## Table of Fermi velocity, density and density of states near the Fermi level for crystals that contain carbon

Below are 11 crystals that contain carbon with their Fermi velocity, density and density of states near the Fermi level. Every value comes from a rev-vdW-DF2 calculation in VASP.

```
crystal           mean Fermi velocity (×10⁵ m/s)  density (g/cm³)  DOS within 0.2 eV of the Fermi level (states/eV per atom)
VInGeC (R3m)                                3.35            6.626                                                       0.34
GeC (WC type)                               9.70            6.231                                                       0.39
GePbTeC (P3m1)                             12.14            8.026                                                       0.24
Nb2GaC (R3m)                                4.68            7.659                                                       0.40
HfTiC (R3m)                                 3.16            9.069                                                       0.60
SnC (WC type)                               7.91            7.386                                                       0.48
HfSiC2 (Pmm2)                               5.80            7.696                                                       0.37
TiVC (R3m)                                  2.65            5.151                                                       0.89
SiC (rock salt)                             4.90            3.990                                                       0.15
Te2C (CdI2 type)                            6.75            7.084                                                       0.63
TaSiC2 (R3m)                                3.78            7.598                                                       0.43
```

HfTiC has the highest density in the table, 9.069 g/cm³, and SiC has the lowest, at 3.990 g/cm³. Sorting by density leaves the Fermi velocity without a recognisable pattern.